### Calculated elastic constant C44, mean nearest-neighbour distance, maximum zone-centre phonon frequency without LO shift and minimum optical phonon frequency of crystals of space group I-4

The following elastic constant C44, mean nearest-neighbour distance, maximum zone-centre phonon frequency without LO shift and minimum optical phonon frequency of 10 crystals of space group I-4 come from calculations I ran in UPET 0.3.1 with PET-OMat-S+D3(BJ).

| crystal | C44 (GPa) | mean nearest-neighbour distance (Å) | max. phonon at Γ, no LO shift (cm⁻¹) | min. optical phonon at Γ (cm⁻¹) |
|---|---|---|---|---|
| YGa2InN4 | 74.73 | 2.03 | 614.71 | 140 |
| Al5AsP4 | 59.23 | 2.37 | 439.32 | 134 |
| Ga4SeC2S | 89.06 | 2.10 | 691.31 | 103 |
| Ga5AsP4 | 62.22 | 2.37 | 386.18 | 101 |
| YPS4 | 19.07 | 2.17 | 536.69 | 83 |
| ZnAlGaSe4 | 39.02 | 2.42 | 372.21 | 78 |
| HfSi5N8 | 119.93 | 1.76 | 958.13 | 67 |
| In5AsP4 | 40.34 | 2.56 | 334.31 | 67 |
| AlGaCu2Te4 | 32.50 | 2.57 | 311.05 | 50 |
| Cd5Te4Se | 18.16 | 2.74 | 175.22 | 37 |

I find the largest value of elastic constant C44 for HfSi5N8, 119.93 GPa, and the smallest for Cd5Te4Se, 18.16 GPa. Where the maximum zone-centre phonon frequency without LO shift is higher, the elastic constant C44 tends to be higher too. The tendency does not hold for YPS4 and In5AsP4. Although YPS4 has the higher maximum zone-centre phonon frequency without LO shift, 536.69 cm⁻¹ compared with 334.31 cm⁻¹, its elastic constant C44 of 19.07 GPa is lower than the 40.34 GPa of In5AsP4. In the series Al5AsP4 59.23 GPa, Ga5AsP4 62.22 GPa, In5AsP4 40.34 GPa, the elastic constant C44 goes up at some steps and down at others.